The elastic constant C13 and minimum optical phonon frequency reported here for 13 crystals of space group R3m are calculated values. They were obtained with SevenNet 0.13.0, using SevenNet-0.

```
crystal      C13 (GPa)  min. optical phonon at Γ (cm⁻¹)
Mg2Zn3Se2S3         38                            43.43
TaNbSiC            180                           134.30
Mg2Cd3SeS4          35                            23.75
ZrHfSn2O6           52                            46.40
Al4Sb3As            37                            42.90
CuSbSeO             31                            33.59
GaAlP2              53                            90.87
Si7GeC8             95                            80.44
HfVWC2             222                            84.85
AlInCdO4           120                            66.53
MgZn2CdO4           80                            47.21
HfTi3NbN5          223                            84.09
MgZn3Se4            34                            40.83
```

Where the minimum optical phonon frequency is higher, the elastic constant C13 is mostly higher too. One deviation from the trend is found when GaAlP2 is compared with AlInCdO4: with a higher minimum optical phonon frequency (90.87 cm⁻¹ against 66.53 cm⁻¹), GaAlP2 nevertheless has an elastic constant C13 that is lower (53 GPa against 120 GPa). Of the crystals listed, TaNbSiC has the highest minimum optical phonon frequency (134.30 cm⁻¹) and Mg2Cd3SeS4 the lowest minimum optical phonon frequency (23.75 cm⁻¹). Averaged over the 3 crystals that contain carbon, the minimum optical phonon frequency is 99.86 cm⁻¹. For the other crystals, the average is 51.96 cm⁻¹.